Below are Poisson's ratio, longitudinal speed of sound, volume per atom and transverse speed of sound of 9 crystals that contain tantalum. All values were calculated with PET-OMat-S using UPET.

| crystal | structure | Poisson's ratio | longitudinal speed of sound (km/s) | volume per atom (Å³) | transverse speed of sound (km/s) |
|---|---|---|---|---|---|
| HfTaSi2 | Pmmm | 0.31 | 4.8 | 16.67 | 2.5 |
| Ta3As5 | Pmmm | 0.33 | 4.3 | 17.21 | 2.2 |
| TaW | Cmmm | 0.36 | 4.3 | 17.07 | 2.0 |
| ZrHf2TaN4 | Cmmm | 0.31 | 5.9 | 11.51 | 3.1 |
| TaCo2Mo | Cmmm | 0.35 | 5.2 | 13.52 | 2.5 |
| TiTa4N5 | P-6m2 | 0.23 | 6.8 | 10.74 | 4.0 |
| TaNbMo2P4 | Imm2 | 0.23 | 6.8 | 15.24 | 4.0 |
| TaAl2W3Mo2 | C2 | 0.28 | 5.3 | 15.86 | 2.9 |
| Ta5WC6 | C2/m | 0.27 | 6.2 | 11.09 | 3.5 |

As a rule, the entries with higher Poisson's ratios show lower transverse speeds of sound. ZrHf2TaN4 and TaAl2W3Mo2 go against this: ZrHf2TaN4 has the higher Poisson's ratio (0.31 against 0.28), yet its transverse speed of sound is higher, 3.1 km/s against 2.9 km/s.